**Calculated mean nearest-neighbour distance and bulk modulus of crystals that contain arsenic**

Listed below are the mean nearest-neighbour distance and bulk modulus of 6 crystals that contain arsenic, each of them calculated at the optB86b-vdW level with VASP 6.6.1.

```
crystal     structure  mean nearest-neighbour distance (Å)  bulk modulus (GPa)
InAs      zinc blende                               2.6603                  51
GaAs      zinc blende                               2.4706                  65
SnAs        rock salt                               2.8864                  69
AlAs      zinc blende                               2.4721                  70
YAs         rock salt                               2.8953                  81
Rh2As    antifluorite                               2.4720                 204
```

Within this set, Rh2As has the highest bulk modulus, at 204 GPa, whereas InAs has the lowest bulk modulus, at 51 GPa. For the crystals considered here, knowing the bulk modulus says little about the mean nearest-neighbour distance, as no consistent relation between them can be seen.

Each step down the group in the series AlAs 70 GPa, GaAs 65 GPa, InAs 51 GPa brings a decrease in the bulk modulus. Taken as a group, the 3 crystals that have the zinc-blende structure show a mean bulk modulus of 62 GPa, compared with 118 GPa for the others.